For 13 crystals of two elements, MS2 calculations in VASP 6.6.1 yield the density and volume per atom shown in the table.

| crystal | density (g/cm³) | volume per atom (Å³) |
|---|---|---|
| PtTe (NiAs type) | 12.6 | 21.2 |
| CuPd (R-3m) | 10.8 | 13.1 |
| InPd (CsCl type) | 10.7 | 17.1 |
| PbSe (CsCl type) | 9.2 | 25.7 |
| Mn3Sb (Cu3Au type) | 8.9 | 13.3 |
| MnZn (WC type) | 8.2 | 12.2 |
| SnO2 (fluorite) | 7.7 | 10.8 |
| TaS2 (CdI2 type) | 6.6 | 20.5 |
| MoSe2 (P6_3/mmc) | 6.5 | 21.6 |
| CuO (wurtzite) | 6.0 | 11.0 |
| CdTe (zinc blende) | 5.8 | 34.6 |
| GaAs (wurtzite) | 5.3 | 22.6 |
| ZnS (wurtzite) | 4.1 | 19.6 |

PtTe tops the table in density with 12.6 g/cm³. ZnS sits at the bottom with 4.1 g/cm³. The table shows no clear relation between the volume per atom and the density. Density equals the mean atomic mass divided by the volume per atom. With the mass in u and the volume in Å³, multiplying the quotient by 1.6605 gives the density in g/cm³. Similar volumes per atom, 21.2 Å³ for PtTe and 21.6 Å³ for MoSe2, go with distinct densities, 12.6 g/cm³ and 6.5 g/cm³.